Degree of spin polarisation near the Fermi level, density of states near the Fermi level and maximum atomic spin moment for a set of crystals that contain vanadium

Below are 6 crystals that contain vanadium with their degree of spin polarisation near the Fermi level, density of states near the Fermi level and maximum atomic spin moment. The values come from LDA calculations run in CP2K. The crystal structures were relaxed beforehand with r2SCAN. The mean atomic mass comes from the formula alone, not from the calculations.

| crystal | structure | degree of spin polarisation (%) | DOS within 0.2 eV of the Fermi level (states/eV per atom) | max. spin moment of an atom (μB) | mean atomic mass (u) |
|---|---|---|---|---|---|
| VO2 | P4_2/mnm | 83.3 | 0.535 | 1.10 | 27.65 |
| VO2 | rutile | 83.9 | 0.530 | 1.11 | 27.65 |
| RbV2SbO6 | I-42m | 0.5 | 0.439 | 0.27 | 40.51 |
| V3Si | P6_3/mmc | 4.0 | 1.507 | 0.09 | 45.23 |
| RbV2BiO6 | I-42m | 0.8 | 0.423 | 0.32 | 49.23 |
| V3Ge | P6_3/mmc | 3.4 | 1.527 | 0.06 | 56.36 |

In most pairs of crystals, the one with the higher mean atomic mass has the smaller maximum atomic spin moment. RbV2BiO6 and RbV2SbO6 go against this. Although RbV2BiO6 has the higher mean atomic mass of the two (49.23 u and 40.51 u), its maximum atomic spin moment of 0.32 μB is larger than the 0.27 μB of RbV2SbO6. At one end of the maximum atomic spin moment column stands VO2 (rutile) with 1.11 μB. At the other end stands V3Ge with 0.06 μB.